### Longitudinal speed of sound, mean nearest-neighbour distance and bulk modulus of crystals that contain tellurium

For 18 crystals that contain tellurium, the longitudinal speed of sound, mean nearest-neighbour distance and bulk modulus were calculated with PBEsol using the unnamed plane-wave code, and the results are collected in the table.

| crystal | structure | longitudinal speed of sound (km/s) | mean nearest-neighbour distance (Å) | bulk modulus (GPa) |
|---|---|---|---|---|
| AlAgSiTe3Se | P1 | 3.4 | 2.47 | 34 |
| In2TeS4 | I4/m | 3.0 | 2.52 | 20 |
| Zn4CdTeSe4 | Imm2 | 4.0 | 2.49 | 59 |
| Pb4Te2SeS | P2/m | 3.3 | 3.06 | 50 |
| Mg2ZnCd3Te6 | P31m | 3.4 | 2.73 | 40 |
| GaInTe2 | I4/mcm | 2.9 | 2.83 | 29 |
| Pb6Te4SeS | Cmmm | 3.2 | 3.07 | 47 |
| Zn2Cd2Te3Se | C2 | 3.6 | 2.57 | 48 |
| Cd3HgTe2SeS | Cm | 3.3 | 2.63 | 47 |
| Al2Ag2TeSe3 | C2 | 4.0 | 2.48 | 58 |
| MgZnCd2Te4 | Amm2 | 3.4 | 2.71 | 42 |
| AgInTe2 | R3m | 3.1 | 2.74 | 43 |
| RuTeSe | Pmn2_1 | 5.3 | 2.50 | 133 |
| Hg4Te2SeS | P3m1 | 2.9 | 2.67 | 47 |
| Mg2ZnHgTe3S | Cm | 3.5 | 2.52 | 44 |
| BeCu2GeTeSe3 | P1 | 4.5 | 2.32 | 69 |
| Cd4HgTe3Se2 | R3m | 3.2 | 2.71 | 45 |
| Ga2CuAgTeSe3 | P1 | 4.0 | 2.45 | 61 |

Across the table, the longitudinal speed of sound was generally lower for crystals whose mean nearest-neighbour distance was larger. The tendency did not hold for Mg2ZnCd3Te6 and In2TeS4. Although the mean nearest-neighbour distance of Mg2ZnCd3Te6 was larger (2.73 Å, compared with 2.52 Å), its longitudinal speed of sound came out higher (3.4 km/s, compared with 3.0 km/s).

Of the crystals in the table, Pb6Te4SeS had the largest mean nearest-neighbour distance, at 3.07 Å, and BeCu2GeTeSe3 the smallest mean nearest-neighbour distance, at 2.32 Å. A nearly equal mean nearest-neighbour distance did not mean a similar longitudinal speed of sound: Al2Ag2TeSe3 (2.48 Å) and RuTeSe (2.50 Å) gave a longitudinal speed of sound of 4.0 km/s and 5.3 km/s, respectively.